The table below lists the density of states near the Fermi level, work function, layer spacing and mean nearest-neighbour distance of 8 sheets that contain phosphorus, as calculated with PBE+D3(BJ) in VASP.

| crystal | DOS within 0.2 eV of the Fermi level (states/eV per atom) | work function (eV) | layer spacing (Å) | mean nearest-neighbour distance (Å) |
|---|---|---|---|---|
| TiPBr | 0.194 | 5.48 | 7.6487 | 2.48 |
| NiPS3 | 0.265 | 5.23 | 6.1970 | 2.12 |
| SbP2 | 0.330 | 4.14 | 3.7479 | 2.37 |
| La2PI2 | 0.366 | 4.30 | 10.8191 | 3.07 |
| NiPSeS2 | 0.401 | 5.07 | 6.2746 | 2.16 |
| TiPS3 | 0.454 | 4.22 | 6.1263 | 2.14 |
| ZrTiPTe2 | 0.466 | 4.94 | 9.4928 | 2.64 |
| Ti2PTe2 | 0.484 | 4.91 | 9.3122 | 2.58 |

At the upper end of the range of layer spacings stands La2PI2 with 10.8191 Å, and at the lower end SbP2 with 3.7479 Å. As a rule, those crystals whose layer spacing is larger also have a mean nearest-neighbour distance that is larger. Not every crystal fits. NiPS3 has a larger layer spacing than SbP2 (6.1970 Å against 3.7479 Å), but a smaller mean nearest-neighbour distance (2.12 Å against 2.37 Å). Averaged over the 3 crystals that contain sulfur, the layer spacing is 6.1993 Å. For the remaining crystals the average is 8.2041 Å.